Table of effective electron mass and band gap for crystals of space group Pm

The effective electron mass and band gap shown here were obtained from PBE calculations in SIESTA for 7 crystals of space group Pm. The crystal structures used here had been relaxed beforehand with LDA. The mean atomic mass followed from the formula and was therefore not one of the calculated results.

| crystal | electron mass (mₑ) | mean atomic mass (u) | band gap (eV) |
|---|---|---|---|
| HfSi5N8 | 0.96 | 30.78 | 2.962 |
| HfSi4GeN8 | 0.89 | 33.97 | 2.902 |
| TiSi8SnC10 | 0.43 | 25.57 | 1.321 |
| Na2H2SeO | 0.34 | 23.83 | 2.424 |
| Zn5CdHg2S8 | 0.15 | 68.56 | 1.352 |
| Zn5CdHg2Se8 | 0.08 | 92.02 | 0.674 |
| Zn5CdHg2Te8 | 0.07 | 116.33 | 0.828 |

I found that a larger band gap usually went together with a larger effective electron mass. The trend was broken by Na2H2SeO and TiSi8SnC10: although the band gap of Na2H2SeO (2.424 eV) was larger than that of TiSi8SnC10 (1.321 eV), its effective electron mass (0.34 mₑ) was smaller than that of TiSi8SnC10 (0.43 mₑ). Going down the group in the series Zn5CdHg2S8 0.15 mₑ, Zn5CdHg2Se8 0.08 mₑ, Zn5CdHg2Te8 0.07 mₑ, the effective electron mass fell each time.

The calculations did not establish whether all of the crystals can be synthesised, and some of them are known only on paper.